### Crystals of space group P6_3mc: elastic constant C13, bulk modulus, maximum zone-centre phonon frequency without LO shift and elastic constant C44

The table below gives calculated values of the elastic constant C13, bulk modulus, maximum zone-centre phonon frequency without LO shift and elastic constant C44 for 9 crystals of space group P6_3mc. All calculations used PET-MAD-S 1.6+D3(BJ) as implemented in UPET.

```
crystal	C13 (GPa)	bulk modulus (GPa)	max. phonon at Γ, no LO shift (cm⁻¹)	C44 (GPa)
In2SeS	12.9	31	282.7	10
LaTeCl	29.9	46	182.4	20
CaAlBiO	30.1	56	752.9	31
Al2SeS	10.6	34	453.9	8
TiSiC2	124.0	187	849.6	80
GaInS2	12.9	35	329.0	11
CaAlPO	52.6	85	811.9	52
ZrSiC2	115.8	161	873.8	55
MoPBr	16.1	54	388.9	13
```

Of all entries, TiSiC2 has the highest elastic constant C13 (124.0 GPa) and Al2SeS the lowest (10.6 GPa). A higher elastic constant C13 is, for most entries, accompanied by a higher elastic constant C44. A mean elastic constant C13 of 12.1 GPa is found for the 3 crystals that contain sulfur, and one of 61.4 GPa for all others.